Calculated electron affinity and mean nearest-neighbour distance of films with (100) faces that contain nitrogen

Here are the calculated electron affinity and mean nearest-neighbour distance of 9 films with (100) faces that contain nitrogen. Method: r2SCAN, run in the unnamed code.

| crystal | crystal structure | film | electron affinity (eV) | mean nearest-neighbour distance (Å) |
|---|---|---|---|---|
| Ga5AsP3N(100) | Imm2 | 3.8 Å | 4.29 | 2.18 |
| Sc3GaIn2N6(100) | C2/m | 14.5 Å | 4.06 | 2.14 |
| ZnAlNO(100) | Pca2_1 | 13.7 Å | 3.49 | 1.84 |
| YSc4N5(100) | C2/m | 18.8 Å | 3.33 | 2.17 |
| Sc5AlN6(100) | C2/m | 19.9 Å | 2.99 | 2.16 |
| Sc4AlN5(100) | C2/m | 18.0 Å | 2.95 | 2.11 |
| YAl2N3(100) | P2_1/m | 11.1 Å | 2.56 | 1.95 |
| Y2ScInN4(100) | I-4m2 | 12.0 Å | 2.17 | 2.28 |
| Sc2GaN3(100) | Cmc2_1 | 5.4 Å | 1.91 | 2.00 |

Knowing the mean nearest-neighbour distance of a crystal here does not tell much about its electron affinity. The electron affinity is largest for Ga5AsP3N(100), with 4.29 eV, and smallest for Sc2GaN3(100), with 1.91 eV. With 2.18 Å and 2.17 Å, Ga5AsP3N(100) and YSc4N5(100) are nearly equal in mean nearest-neighbour distance. Their electron affinity is not: 4.29 eV versus 3.33 eV.